# Debye temperature, volume per atom and density in a set of crystals that contain sulfur

This table collects SevenNet-0 results for the Debye temperature, volume per atom and density of 9 crystals that contain sulfur. I performed the calculations with SevenNet. Note on the mass column: these values follow from the formulas and were not computed.

| crystal | structure | elastic Debye temperature (K) | volume per atom (Å³) | density (g/cm³) | mean atomic mass (u) |
|---|---|---|---|---|---|
| Pb4SeS3 | Pmmm | 180.8 | 27.8 | 7.483 | 125.49 |
| SnPb3S4 | Pm-3m | 201.7 | 26.5 | 6.798 | 108.57 |
| MgCd4HgSe4S2 | Cm | 182.7 | 28.4 | 5.146 | 87.88 |
| Rb2Cu3S4 | Fmmm | 163.5 | 24.0 | 3.759 | 54.42 |
| AlGa3Cd2S8 | C2 | 265.7 | 23.6 | 3.607 | 51.25 |
| ScAlGaInS6 | Cm | 295.3 | 20.6 | 3.610 | 44.88 |
| TiCdSO2 | P4/mmm | 517.8 | 14.7 | 5.051 | 44.87 |
| Mg2SeS | R-3m | 375.9 | 19.4 | 3.414 | 39.91 |
| MgZnS2 | P4/mmm | 405.6 | 17.3 | 3.689 | 38.45 |

In terms of Debye temperature, TiCdSO2 (517.8 K) and Rb2Cu3S4 (163.5 K) mark the two ends of the set. Across the table, the Debye temperature and the volume per atom broadly move in opposite directions. An exception: MgCd4HgSe4S2 has a higher Debye temperature than Rb2Cu3S4 (182.7 K against 163.5 K), yet its volume per atom of 28.4 Å³ is larger than the 24.0 Å³ of Rb2Cu3S4.